I calculated the longitudinal speed of sound, Debye temperature, formation energy and bulk modulus of 17 crystals that contain tellurium with SevenNet-0, using SevenNet, and collect the results in the table below.

```
crystal        structure  longitudinal speed of sound (km/s)  elastic Debye temperature (K)  formation energy (eV/atom)  bulk modulus (GPa)
Mg3TeS2             P3m1                               4.848                            274                      -1.193                  43
Li2SnTe3              Cc                               2.449                            127                      -0.593                  18
Cd7Te4Se2S            Cm                               3.043                            144                      -0.537                  36
ZnCd3Te3Se           R3m                               2.979                            140                      -0.516                  35
ZnCd3Te4           P-43m                               3.003                            143                      -0.482                  35
Pb4Te3Se            Pmmm                               2.909                            166                      -0.466                  39
Cd3Pb3Te3SeS2         Cm                               2.947                            155                      -0.443                  44
MoSn3TeS7            R3m                               3.256                            198                      -0.423                  29
ScGeSbTe4           Cmme                               3.385                            198                      -0.419                  39
Cd2TeSe           P4/mmm                               3.438                            190                      -0.372                  54
AlCuTe2           Pmn2_1                               3.676                            193                      -0.320                  48
Zn2TeSe           P4/mmm                               3.913                            243                      -0.285                  63
ZnNiTe2              R3m                               2.986                            136                      -0.278                  42
Zn4Te3Se           Pm-3m                               3.517                            208                      -0.244                  54
NiTe           NiAs type                               3.894                            152                      -0.199                 111
HgSnTeSe            Ima2                               1.898                             92                      -0.183                  19
FeCu2SiTe4          Fmm2                               3.376                            156                      -0.063                  49
```

Of the crystals in the table, Mg3TeS2 has the highest Debye temperature, 274 K, and HgSnTeSe has the lowest, 92 K. On the whole, the longitudinal speed of sound rises with the Debye temperature: where the Debye temperature is higher, the longitudinal speed of sound is mostly higher too. This does not hold for MoSn3TeS7 and NiTe. Although MoSn3TeS7 has the higher Debye temperature (198 K against 152 K), its longitudinal speed of sound (3.256 km/s) is lower than that of NiTe (3.894 km/s). A further exception is found for Pb4Te3Se and Cd7Te4Se2S: Pb4Te3Se has the higher Debye temperature (166 K against 144 K), yet its longitudinal speed of sound of 2.909 km/s is lower than the 3.043 km/s of Cd7Te4Se2S. Averaged over the 3 crystals that contain tin, the Debye temperature is 139 K. For the other crystals the mean is 178 K.